**Computed values of net spin moment per atom, formation energy and mean nearest-neighbour distance for crystals of space group Cmmm**

The table below lists the net spin moment per atom, formation energy and mean nearest-neighbour distance of 10 crystals of space group Cmmm, as calculated with PBE in VASP 6.6.1. Unlike the other columns, the mean atomic mass is obtained from the formula alone and was not calculated.

| crystal | mean atomic mass (u) | net moment per atom (μB) | formation energy (eV/atom) | mean nearest-neighbour distance (Å) |
|---|---|---|---|---|
| HfV2MoSe8 | 84.01 | 0.253 | -0.6045 | 2.49 |
| HfV3O8 | 38.28 | 0.250 | -2.6210 | 1.94 |
| VCrO4 | 27.82 | 0.500 | -2.1593 | 1.92 |
| TaNb2VO8 | 45.47 | 0.277 | -2.5999 | 2.01 |
| Ta5CrC6 | 85.73 | 0.154 | -0.5120 | 2.18 |
| FeNi2 | 57.74 | 1.343 | -0.0691 | 2.50 |
| Mg3FeB8 | 17.94 | 0.114 | -0.1122 | 1.95 |
| CoPdF4 | 40.22 | 0.212 | -1.4013 | 2.04 |
| CoNi2Pd | 70.68 | 0.857 | 0.0669 | 2.58 |
| RuPbSe4 | 104.03 | 0.000 | 0.0566 | 2.55 |

At one end of the range lies CoNi2Pd, whose mean nearest-neighbour distance of 2.58 Å is the largest in the table. At the other end lies VCrO4, with 1.92 Å. If the crystals are compared pairwise, the one with the higher formation energy mostly also has the larger mean nearest-neighbour distance. If Mg3FeB8 is compared with HfV2MoSe8, the tendency is seen to be reversed. The formation energy of Mg3FeB8 (-0.1122 eV/atom) is higher than that of HfV2MoSe8 (-0.6045 eV/atom), whereas its mean nearest-neighbour distance (1.95 Å) is smaller than that of HfV2MoSe8 (2.49 Å).